**Worked example with crystals that contain beryllium and their density and volume per atom**

We calculated the density and volume per atom for 11 crystals that contain beryllium and collected the results in the table below. The method was PBE, and the program was VASP 6.6.1. The mean atomic mass in the table was not a result of the calculations. It followed directly from the chemical formula.

| crystal | mean atomic mass (u) | density (g/cm³) | volume per atom (Å³) |
|---|---|---|---|
| BeTe2 (Ibam) | 88 | 5.595 | 26.1 |
| BeTe3 (P6_3/mmc) | 98 | 5.907 | 27.5 |
| BeAl (WC type) | 18 | 2.327 | 12.8 |
| Zn2BeTe3 (P4mm) | 87 | 5.011 | 28.9 |
| BeBi2C2 (P-6m2) | 90 | 7.115 | 21.1 |
| Mg3BeTe4 (P-43m) | 74 | 3.926 | 31.3 |
| Be2B3 (R-3c) | 10 | 2.327 | 7.2 |
| Zn2BeO3 (P-6m2) | 31 | 4.535 | 11.5 |
| Li6NbBe2 (Fm-3m) | 17 | 1.798 | 15.7 |
| LiBe (P2_1/m) | 8 | 1.079 | 12.3 |
| Be6S (P4mm) | 12 | 1.488 | 13.7 |

Next we compared the mean atomic mass with the volume per atom. Crystals with a higher mean atomic mass mostly had a larger volume per atom as well, though not in every case. The trend did not hold for every pair. BeBi2C2 had the higher mean atomic mass (90 u against 74 u), yet its volume per atom (21.1 Å³) was smaller than that of Mg3BeTe4 (31.3 Å³). Averaged over the 4 crystals that contain tellurium, the volume per atom was 28.4 Å³. Averaged over the others, it was 13.5 Å³. The volumes we obtained with PBE were likely to be a little larger than measured ones, so the densities were likely a little too low.